The table lists the formation energy, band gap on the k-point mesh and maximum atomic spin moment of 13 crystals of space group P-4m2, which we calculate with PBE+U in VASP 6.6.1. Gaps under 0.1 eV are given as zero.

| crystal | formation energy (eV/atom) | gap on the k-point mesh (eV) | max. spin moment of an atom (μB) |
|---|---|---|---|
| Eu2Ga5Cu3 | −0.342 | 0.0 | 6.72 |
| Sr2Eu2Pd7Sn9 | −0.660 | 0.0 | 6.73 |
| Co3Ni9O16 | −1.161 | 0.0 | 3.06 |
| Mn7Cd4CoO16 | −1.653 | 0.0 | 4.36 |
| ZnFe11O16 | −1.664 | 1.2 | 4.32 |
| Zn3Fe8SnO16 | −1.709 | 0.4 | 4.29 |
| VZn3Fe8O16 | −1.768 | 0.0 | 4.30 |
| MgZn3Fe8O16 | −1.843 | 2.2 | 4.29 |
| Cr9CuAg2O16 | −1.929 | 0.0 | 3.12 |
| V5Zn3Fe4O16 | −2.064 | 0.3 | 4.20 |
| MgV8Fe3O16 | −2.384 | 1.1 | 3.72 |
| KNa3Cr2F12 | −2.856 | 1.8 | 2.00 |
| CsK3Cr2F12 | −2.970 | 1.9 | 2.01 |

We see formation energy and maximum atomic spin moment move together in most rows: a crystal with a higher formation energy usually has a larger maximum atomic spin moment. Co3Ni9O16 and MgZn3Fe8O16 go against this tendency. The formation energy of Co3Ni9O16 is higher (−1.161 eV/atom against −1.843 eV/atom), yet its maximum atomic spin moment is smaller (3.06 μB against 4.29 μB). For the remaining crystals the mean formation energy is −1.525 eV/atom, while for the 3 that contain chromium it is −2.585 eV/atom.